For 6 crystals of space group P4/mmm, the bulk modulus, density of states near the Fermi level and shear modulus listed here come from calculations with rVV10, carried out in the unnamed plane-wave code.

\begin{tabular}{lrrr}
\hline
crystal & bulk modulus (GPa) & DOS within 0.2 eV of the Fermi level (states/eV per atom) & shear modulus (GPa) \\
\hline
CdPbS2 & 59.81 & 0.1 & 28.9 \\
CdSnS2 & 61.17 & 0.2 & 29.0 \\
CdGeS2 & 67.57 & 0.1 & 36.5 \\
YInP2 & 74.17 & 0.4 & 37.8 \\
TiInP2 & 91.17 & 0.6 & 48.5 \\
Ba2TiRuO6 & 162.20 & 0.4 & 94.9 \\
\hline
\end{tabular}

Going down the group for one element while the rest stays fixed gives an uneven path for the density of states near the Fermi level: CdGeS2 0.1 states/eV per atom, CdSnS2 0.2 states/eV per atom, CdPbS2 0.1 states/eV per atom. As a rule, crystals with a higher density of states near the Fermi level here also have a higher bulk modulus, though the pattern is not without exceptions. Not every crystal follows suit. Although CdSnS2 exceeds CdGeS2 in density of states near the Fermi level, with 0.2 states/eV per atom against 0.1 states/eV per atom, its bulk modulus of 61.17 GPa is lower than that of CdGeS2, which is 67.57 GPa. Averaged over the 3 crystals that contain sulfur, the density of states near the Fermi level comes to 0.1 states/eV per atom. The remaining crystals average 0.5 states/eV per atom.